The 7 point defects in crystals that contain selenium in the table below were calculated with PET-OMat-S in UPET 0.3.1, and for each we give the substitution energy, distance to the site's neighbours and change in volume per atom.

| crystal | crystal structure | defect | substitution energy (eV) | mean distance to neighbours (Å) | change in volume (%) |
|---|---|---|---|---|---|
| Ge2TeSe | R3m | Br-doped, cell of 28 atoms | -0.12 | 3.160 | -0.35 |
| Pb3TeSe2 | C2/m | Ga-doped, cell of 30 atoms | 0.56 | 3.055 | -0.88 |
| SrAgBiSe3 | P2_1/m | Sn-doped, cell of 24 atoms | 0.23 | 2.994 | -0.09 |
| PbSe | rock salt | Gd-doped, cell of 32 atoms | -3.03 | 2.967 | -0.24 |
| CdPd5Se | P4/mmm | Al-doped, cell of 28 atoms | -1.34 | 2.792 | -1.22 |
| Ag4TeSe5 | I4/m | S-doped, cell of 30 atoms | 0.08 | 2.768 | 0.20 |
| Zn3SeS2 | Cm | P-doped, cell of 36 atoms | 1.46 | 2.289 | -0.45 |

Looking at the substitution energy, the largest value belongs to P-doped Zn3SeS2 (1.46 eV) and the smallest to Gd-doped PbSe (-3.03 eV). We find no clear relation between the distance to the site's neighbours and the substitution energy in this table. With a nearly equal distance to the site's neighbours (2.994 Å versus 2.967 Å), Sn-doped SrAgBiSe3 and Gd-doped PbSe still have a markedly different substitution energy, 0.23 eV versus -3.03 eV.

We treat the defects as neutral and take their energies with respect to exchanging atoms with the pure elements.